I computed Young's modulus and volume per atom for 12 crystals of space group Imm2 with SevenNet-0, using SevenNet 0.13.0. The results are in the table.

| crystal | Young's modulus (GPa) | volume per atom (Å³) |
|---|---|---|
| ZnHg2Te2S | 26.51 | 30.85 |
| Cd2HgSe3 | 32.25 | 30.31 |
| AlGa3InAs5 | 63.55 | 24.84 |
| Si7Sn3 | 73.57 | 24.09 |
| La2GaPt2As | 46.17 | 23.11 |
| Al3AsP2 | 93.09 | 21.67 |
| Al4BAs5 | 86.49 | 21.42 |
| Zr2HfNi3Sn3 | 85.12 | 19.34 |
| TaNbAsP | 162.11 | 17.00 |
| NbW3Si7Ge | 155.91 | 14.25 |
| YInN2 | 202.21 | 13.97 |
| TaNbC2 | 288.40 | 11.74 |

Where the Young's modulus is higher, the volume per atom is mostly smaller. One exception: Al3AsP2 has a higher Young's modulus than Zr2HfNi3Sn3, 93.09 GPa against 85.12 GPa, but its volume per atom is larger, 21.67 Å³ against 19.34 Å³. ZnHg2Te2S has the largest volume per atom in the table, 30.85 Å³. TaNbC2 has the smallest, 11.74 Å³.